## Calculated electron affinity, band gap and ionisation energy of films that contain tin

In the table that follows, 8 films that contain tin are listed together with their electron affinity, band gap and ionisation energy. These values were not measured but calculated, with PBE in CP2K. All structures used here had first been relaxed with r2SCAN.

\begin{tabular}{lrrrrr}
\hline
crystal & crystal structure & film & electron affinity (eV) & band gap (eV) & ionisation energy (eV) \\
\hline
YAuSn(110) & half-Heusler & 4.7 Å & 3.48 & 0.40 & 3.881 \\
Si2Ge3Sn(100) & I-4m2 & 6.1 Å, H-capped & 3.41 & 1.10 & 4.505 \\
Si3Ge2Sn(11-20) & P3m1 & 8.1 Å, H-capped & 3.38 & 1.22 & 4.598 \\
SiSn(10-10) & wurtzite & 7.3 Å, H-capped & 3.57 & 1.09 & 4.662 \\
Ge2SnTe2Se(11-20) & P3m1 & 4.2 Å & 3.98 & 0.90 & 4.883 \\
Si2GeSn(11-20) & P3m1 & 6.2 Å, H-capped & 2.83 & 2.06 & 4.888 \\
GeSnO4(001) & I4\_1/a & 8.0 Å & 6.41 & 1.34 & 7.746 \\
SnO2(100) & rutile & 12.1 Å & 6.71 & 1.40 & 8.113 \\
\hline
\end{tabular}

Of all the crystals listed, SnO2(100) had the highest ionisation energy and YAuSn(110) the lowest. In most cases, a crystal with a higher ionisation energy than another also had a larger band gap. One exception was Ge2SnTe2Se(11-20): its ionisation energy was higher than that of Si2Ge3Sn(100) (4.883 eV against 4.505 eV), yet its band gap, 0.90 eV, was smaller than the 1.10 eV of Si2Ge3Sn(100). A similar ionisation energy did not mean a similar band gap. The crystals Ge2SnTe2Se(11-20) and Si2GeSn(11-20) had an ionisation energy of 4.883 eV and 4.888 eV, but a band gap of 0.90 eV and 2.06 eV.